# Young's modulus and mean nearest-neighbour distance across crystals of space group P31m, computed values

This report covers 11 crystals of space group P31m. Their Young's modulus and mean nearest-neighbour distance were obtained from PET-OMat-S+D3(BJ) calculations carried out with UPET 0.3.1.

```
crystal        Young's modulus (GPa)  mean nearest-neighbour distance (Å)
Mg3Si2SnN6                    190.96                                1.843
Mg3SiSn2N6                    171.63                                1.907
MgZn3Be2Se6                    77.39                                2.329
Zn6TeS5                        76.73                                2.353
Zn6P3Br2Cl                     37.04                                2.358
Al5GaIn6Se6S6                  44.84                                2.491
Cd6TeS5                        40.91                                2.560
Hg6TeS5                        32.64                                2.585
Hf3Se5S                        68.69                                2.608
Mg5Cd6HgTe6S6                  34.16                                2.612
Cd6Te5Se                       33.40                                2.753
```

- Cd6Te5Se has the largest mean nearest-neighbour distance in the table, at 2.753 Å, and Mg3Si2SnN6 has the smallest mean nearest-neighbour distance, at 1.843 Å.
- A lower Young's modulus is usually found in the crystals with a larger mean nearest-neighbour distance, although not in every case.
- The tendency does not hold for Hf3Se5S and Zn6P3Br2Cl. The mean nearest-neighbour distance of Hf3Se5S is larger, 2.608 Å compared with 2.358 Å, but its Young's modulus, 68.69 GPa, is higher than that of Zn6P3Br2Cl, 37.04 GPa.
- The mean nearest-neighbour distance rises step by step in the series Zn6TeS5 2.353 Å, Cd6TeS5 2.560 Å, Hg6TeS5 2.585 Å, where only one element changes, each time to the one below it in the same group.